## Elemental crystals: density of states near the Fermi level, longitudinal speed of sound and Debye temperature

Here is what I got for 16 elemental crystals. The table lists their density of states near the Fermi level, longitudinal speed of sound and Debye temperature, all calculated with r2SCAN in VASP.

| crystal | structure | DOS within 0.2 eV of the Fermi level (states/eV per atom) | longitudinal speed of sound (km/s) | elastic Debye temperature (K) |
|---|---|---|---|---|
| Sn | P6_3/mmc | 0.024 | 3.7 | 215.3 |
| Pb | diamond | 0.255 | 2.3 | 104.5 |
| Au | hcp | 0.281 | 3.1 | 146.0 |
| Cu | hcp | 0.308 | 5.1 | 367.8 |
| Si | I4/mmm | 0.371 | 8.5 | 577.0 |
| Si | P6_3/mmc | 0.377 | 9.0 | 657.7 |
| Si | Pm-3m | 0.400 | 7.0 | 422.6 |
| Ge | Pm-3m | 0.442 | 4.3 | 271.3 |
| Os | hcp | 0.561 | 6.0 | 480.4 |
| Co | Fd-3m | 0.797 | 6.1 | 476.2 |
| Zr | P6/mmm | 0.912 | 5.0 | 325.5 |
| Ba | bcc | 1.235 | 2.2 | 108.2 |
| Rh | fcc | 1.248 | 6.4 | 502.0 |
| La | P6_3/mmc | 1.492 | 2.6 | 148.4 |
| Ni | hcp | 1.508 | 6.0 | 468.5 |
| Sc | hcp | 1.928 | 5.6 | 346.5 |

For these entries the density of states near the Fermi level and the Debye temperature look unrelated, at least without a clear trend one way or the other.